I used LAMMPS with MEAM to calculate the density and maximum zone-centre phonon frequency without LO shift of 13 crystals of the Cu3Au type. The table collects the results.

```
crystal,density (g/cm³),"max. phonon at Γ, no LO shift (cm⁻¹)"
Fe3Pt,11.94,230
TiPt3,17.14,304
TiAl3,3.26,373
CoCu3,8.78,223
MnNi3,8.50,318
CoNi3,8.88,317
NiPt3,18.99,211
Ni3Pt,12.89,277
Cu3Pt,12.59,201
FeNi3,8.58,305
Al3Co,4.20,400
Ni3Pd,9.69,278
Cu3Pd,10.24,212
```

Of the crystals listed, Al3Co has the highest maximum zone-centre phonon frequency without LO shift (400 cm⁻¹) and Cu3Pt the lowest maximum zone-centre phonon frequency without LO shift (201 cm⁻¹). Crystals with a higher density mostly have a lower maximum zone-centre phonon frequency without LO shift. One deviation concerns TiPt3 and CoCu3: with 17.14 g/cm³ against 8.78 g/cm³, TiPt3 has the higher density, yet its maximum zone-centre phonon frequency without LO shift, 304 cm⁻¹, is higher than the 223 cm⁻¹ of CoCu3. Compared with Cu3Pd, Ni3Pt is also out of line. Its density is higher (12.89 g/cm³ against 10.24 g/cm³), whereas its maximum zone-centre phonon frequency without LO shift is higher (277 cm⁻¹ against 212 cm⁻¹). In density, CoCu3 and CoNi3 are almost equal, at 8.78 g/cm³ and 8.88 g/cm³. In maximum zone-centre phonon frequency without LO shift they are not, at 223 cm⁻¹ and 317 cm⁻¹.